**Table of lattice parameter a and c-axis phonon-limited resistivity at 300 K for a set of crystals of space group I4/mmm that contain nitrogen**

Calculations with r2SCAN in the unnamed code have now been completed for 9 crystals of space group I4/mmm that contain nitrogen, and the table presents the resulting lattice parameter a and c-axis phonon-limited resistivity at 300 K. Unlike the other columns, the mean atomic mass was not calculated but derived from the formula.

```
crystal  mean atomic mass (u)  a (Å)  c-axis phonon-limited resistivity at 300 K (μΩ cm)
Zr4CN3                   52.4  4.615                                                25.6
Zr4CN2                   57.8  4.604                                                40.1
ZrHf3N4                  85.3  4.542                                                18.9
Hf4CN2                  107.7  4.534                                                34.2
ZrTi3N4                  36.4  4.349                                                21.1
Ti4CN3                   30.7  4.248                                                35.7
Zr3C2N                   52.0  3.302                                                15.5
Hf3C2N                   95.6  3.254                                                12.9
Ti3C2N                   30.3  3.036                                                13.6
```

The c-axis phonon-limited resistivity at 300 K ranges from 12.9 μΩ cm for Hf3C2N to 40.1 μΩ cm for Zr4CN2. The table shows a tendency for c-axis phonon-limited resistivity at 300 K and lattice parameter a to increase together, though not without exceptions. This does not hold for Ti4CN3 and ZrHf3N4. The c-axis phonon-limited resistivity at 300 K is 35.7 μΩ cm for Ti4CN3 and 18.9 μΩ cm for ZrHf3N4, while the lattice parameter a is 4.248 Å and 4.542 Å, so the lattice parameter a of Ti4CN3 is smaller. Along Ti3C2N 13.6 μΩ cm, Zr3C2N 15.5 μΩ cm, Hf3C2N 12.9 μΩ cm, where a single element descends its group, the c-axis phonon-limited resistivity at 300 K rises at some steps and falls at others.